Crystals of space group C2/m compared by density, volume per atom, formation energy and maximum zone-centre phonon frequency without LO shift

The table lists the density, volume per atom, formation energy and maximum zone-centre phonon frequency without LO shift of 12 crystals of space group C2/m, calculated with SevenNet-l3i5+D3(BJ) in SevenNet 0.13.0.

```
crystal    density (g/cm³)  volume per atom (Å³)  formation energy (eV/atom)  max. phonon at Γ, no LO shift (cm⁻¹)
MgTiO3               3.814                  10.5                      -2.973                                 851.8
ScGaCu2O4            5.354                  11.9                      -1.847                                 684.6
Zr2Hf3S10            5.271                  21.8                      -1.672                                 343.9
Y6ScInN8             6.019                  13.9                      -1.638                                 563.0
MgCdCl4              3.273                  23.5                      -1.591                                 287.4
YAlN2                5.098                  11.7                      -1.416                                 664.9
Hf2SnS6              5.634                  21.9                      -1.305                                 330.8
YGaN2                6.340                  12.2                      -0.969                                 622.8
ScInN2               6.488                  12.0                      -0.955                                 576.7
YInN2                7.071                  13.6                      -0.883                                 540.6
Sn3Se2S4             4.964                  23.9                      -0.479                                 310.6
Sb2Te2O              6.463                  26.5                      -0.476                                 520.2
```

Crystals with a higher maximum zone-centre phonon frequency without LO shift mostly have a smaller volume per atom. The tendency does not hold for Sb2Te2O and MgCdCl4. Although Sb2Te2O has a higher maximum zone-centre phonon frequency without LO shift (520.2 cm⁻¹ against 287.4 cm⁻¹), its volume per atom is larger than that of MgCdCl4 (26.5 Å³ against 23.5 Å³). The mean maximum zone-centre phonon frequency without LO shift is 328.4 cm⁻¹ among the 3 crystals that contain sulfur, compared with 590.2 cm⁻¹ among the others.